The values in the following table, the mean nearest-neighbour distance, surface energy and minimum direct gap of 9 films with (110) faces, were obtained from PBE calculations in GPAW.

| crystal | crystal structure | film | mean nearest-neighbour distance (Å) | surface energy (J/m²) | minimum direct gap (eV) |
|---|---|---|---|---|---|
| SiGeO4(110) | C222_1 | 10.1 Å | 1.6782 | 1.0 | 3.93 |
| Cs2CaZnBr6(110) | Fm-3m | 15.7 Å | 2.8392 | 0.2 | 2.66 |
| HgTe(110) | zinc blende | 7.0 Å | 2.8241 | 0.1 | 0.76 |
| MgTe(110) | zinc blende | 20.7 Å | 2.7883 | 0.3 | 2.43 |
| KCl(110) | rock salt | 15.8 Å | 3.1263 | 0.3 | 4.35 |
| GaAs(110) | zinc blende | 8.1 Å | 2.4788 | 0.6 | 1.15 |
| GeSe2(110) | I-42d | 6.4 Å | 2.3179 | 0.4 | 1.46 |
| Pb2SeS(110) | P4/mmm | 12.2 Å | 2.7947 | 0.1 | 1.14 |
| K2IBr(110) | P4/mmm | 11.9 Å | 3.4944 | 0.1 | 3.29 |

The surface energy and the mean nearest-neighbour distance largely run against each other: a higher surface energy usually comes with a smaller mean nearest-neighbour distance. One exception is KCl(110), which has a higher surface energy than Pb2SeS(110) (0.3 J/m² against 0.1 J/m²) but a larger mean nearest-neighbour distance (3.1263 Å against 2.7947 Å).